The ionisation energy, electron affinity and band gap of 7 sheets that contain arsenic were computed in GPAW at the PBE0@PBE level and are listed here. Structures come from a prior relaxation with PBE.

```
crystal       ionisation energy (eV)  electron affinity (eV)  band gap (eV)
As2S3                            6.4                    4.00            2.4
Si5GeAs3P3                       6.3                    3.25            3.0
Bi2As4Te3Se6                     6.2                    4.43            1.7
SiGe5As3P3                       6.1                    3.31            2.8
Ge2AsP                           6.1                    3.33            2.8
As2Se3                           5.9                    4.06            1.8
As2Te3                           5.4                    3.86            1.5
```

Crystals with a larger electron affinity mostly have a smaller band gap. As2Se3 and As2Te3 run against this tendency: As2Se3 has the larger electron affinity (4.06 eV against 3.86 eV), yet its band gap is larger, 1.8 eV against 1.5 eV. Bi2As4Te3Se6 has the largest electron affinity, 4.43 eV, while Si5GeAs3P3 has the smallest, 3.25 eV.